Calculated mean nearest-neighbour distance, maximum zone-centre phonon frequency without LO shift, minimum optical phonon frequency and band gap for crystals of three elements

Below are the mean nearest-neighbour distance, maximum zone-centre phonon frequency without LO shift, minimum optical phonon frequency and band gap of 9 crystals of three elements. They were calculated with VASP, using PBE.

| crystal | mean nearest-neighbour distance (Å) | max. phonon at Γ, no LO shift (cm⁻¹) | min. optical phonon at Γ (cm⁻¹) | band gap (eV) |
|---|---|---|---|---|
| VTlC2 (R3m) | 1.9796 | 768.3 | 104.1 | 0.264 |
| SiPbO3 (cubic perovskite) | 2.0287 | 524.4 | 114.0 | 1.232 |
| ZrGeO4 (P4/mmm) | 2.1494 | 652.4 | −532.7 | 0.000 |
| Ti4C3N (Pm-3m) | 2.1553 | 590.4 | 284.7 | 0.000 |
| KMnS2 (C2/c) | 2.4703 | 455.2 | 52.4 | 0.194 |
| Al4Ni3Rh (Im-3m) | 2.5368 | 362.1 | 110.1 | 0.000 |
| ZnAlAu (half-Heusler) | 2.6318 | 216.6 | 149.4 | 0.000 |
| AlCd2Ag (F-43m) | 2.9724 | 136.9 | 65.2 | 0.000 |
| InCdSn2 (Heusler) | 3.2681 | 80.8 | 53.0 | 0.000 |

At 768.3 cm⁻¹, VTlC2 showed the highest maximum zone-centre phonon frequency without LO shift of the table. InCdSn2 showed the lowest maximum zone-centre phonon frequency without LO shift, at 80.8 cm⁻¹. Mean nearest-neighbour distance and maximum zone-centre phonon frequency without LO shift tended to move in opposite directions: where the mean nearest-neighbour distance was larger, the maximum zone-centre phonon frequency without LO shift was mostly lower. Against this tendency, the maximum zone-centre phonon frequency without LO shift of ZrGeO4 (652.4 cm⁻¹) was higher than that of SiPbO3 (524.4 cm⁻¹), even though its mean nearest-neighbour distance was larger (2.1494 Å against 2.0287 Å). The 3 crystals that contain aluminium had a mean maximum zone-centre phonon frequency without LO shift of 238.5 cm⁻¹, the others one of 511.9 cm⁻¹. Negative entries among the phonon frequencies in the table represented imaginary frequencies. They were interpreted to mean that the crystal was not stable in the structure used for the calculation.